The table covers 9 crystals of space group I4/mcm that contain gallium. Their lattice parameter c and band gap were not measured but calculated, using PBE as implemented in VASP 6.6.1.

| crystal | c (Å) | band gap (eV) |
|---|---|---|
| Zr2Ga | 5.447 | 0.000 |
| Ga2Au | 5.531 | 0.000 |
| GaTe | 6.745 | 0.000 |
| AlGaO3 | 6.800 | 0.526 |
| GaAuTe2 | 6.910 | 0.000 |
| GaInO3 | 7.347 | 0.414 |
| LuGaO3 | 7.564 | 3.607 |
| YGaO3 | 7.682 | 3.582 |
| GaBiO3 | 7.952 | 1.333 |

The 5 crystals that contain oxygen had a mean band gap of 1.892 eV, the others one of 0.000 eV. Where the band gap was larger, the lattice parameter c was mostly larger too. Not every pair followed it. LuGaO3 had a larger band gap than GaBiO3 (3.607 eV against 1.333 eV), but a lattice parameter c of 7.564 Å, which was smaller than the 7.952 Å of GaBiO3.